### Calculated substitution energy and change in volume per atom for point defects in crystals that contain silicon

Below you will find substitution energy and change in volume per atom of 9 point defects in crystals that contain silicon. The numbers come from MACE-MPA-0 calculations run in MACE.

| crystal | crystal structure | defect | substitution energy (eV) | change in volume (%) |
|---|---|---|---|---|
| TiSiO4 | P321 | B-doped, cell of 36 atoms | 3.7 | -3.40 |
| Si7C | P-43m | N-doped, cell of 32 atoms | -0.7 | -1.89 |
| Pt2MoSi3 | Pmc2_1 | Al-doped, cell of 24 atoms | -0.2 | 0.48 |
| Si2GeSn3N8 | Pm | B-doped, cell of 28 atoms | 1.6 | -0.39 |
| Nb5Si3 | I4/mcm | Al-doped, cell of 32 atoms | 0.9 | 0.74 |
| Si5Ge3Sn6 | Cm | Bi-doped, cell of 28 atoms | 0.4 | 0.59 |
| Si3Ge3N8 | P-6 | S-doped, cell of 28 atoms | 2.4 | 3.22 |
| Si4SnC5 | Cm | Al-doped, cell of 30 atoms | 0.2 | 1.11 |
| Si3SnO8 | Immm | Al-doped, cell of 48 atoms | -0.7 | 0.50 |

There is no obvious pattern connecting substitution energy with change in volume per atom in the table. Quick note on the defects: they are neutral, and the energies assume exchange of atoms with the pure elements.